### Lattice parameter a, formation energy and density of crystals with the Heusler structure

The table below lists the lattice parameter a, formation energy and density of 18 crystals with the Heusler structure, calculated with SevenNet-0 in SevenNet. Unlike the other columns, the mean atomic mass comes from the formula alone, not from the calculations.

| crystal | a (Å) | formation energy (eV/atom) | mean atomic mass (u) | density (g/cm³) |
|---|---|---|---|---|
| TiAlNi2 | 5.8899 | -0.657 | 48.06 | 6.249 |
| NbAlRu2 | 6.2018 | -0.611 | 80.51 | 8.967 |
| ScNi2Sb | 6.2302 | -0.551 | 71.03 | 7.803 |
| ScRuGe2 | 6.3240 | -0.530 | 72.82 | 7.650 |
| ScGa2Ru | 6.3173 | -0.517 | 71.37 | 7.521 |
| LiNi2Si | 5.5357 | -0.499 | 38.10 | 5.968 |
| VAlFe2 | 5.7091 | -0.429 | 47.40 | 6.768 |
| Al2CoCu | 5.8036 | -0.407 | 44.11 | 5.995 |
| HfNi2Sb | 6.2757 | -0.396 | 104.41 | 11.223 |
| MnFe2Si | 5.5858 | -0.394 | 48.68 | 7.421 |
| LiGa2Ni | 5.9195 | -0.392 | 51.27 | 6.567 |
| CrFe2Si | 5.5738 | -0.381 | 47.94 | 7.356 |
| Li2CdSn | 6.7462 | -0.324 | 61.25 | 5.300 |
| HfVFe2 | 6.0429 | -0.223 | 85.28 | 10.268 |
| FeCo2Ge | 5.7336 | -0.214 | 61.59 | 8.681 |
| NbWMo2 | 6.4139 | -0.174 | 117.16 | 11.797 |
| Ni2CuSn | 5.9653 | -0.146 | 74.91 | 9.376 |
| CuAu2Sn | 6.6456 | 0.009 | 144.05 | 13.040 |

Crystals with a higher mean atomic mass tend to have a larger lattice parameter a as well, though not without exceptions. HfVFe2 goes against the trend when set beside Li2CdSn. Its mean atomic mass is higher, 85.28 u against 61.25 u, while its lattice parameter a is smaller, 6.0429 Å against 6.7462 Å. The 3 crystals that contain silicon have a mean lattice parameter a of 5.5651 Å, compared with 6.1479 Å for the rest. Of all the crystals in the table, Li2CdSn has the largest lattice parameter a (6.7462 Å) and LiNi2Si has the smallest lattice parameter a (5.5357 Å).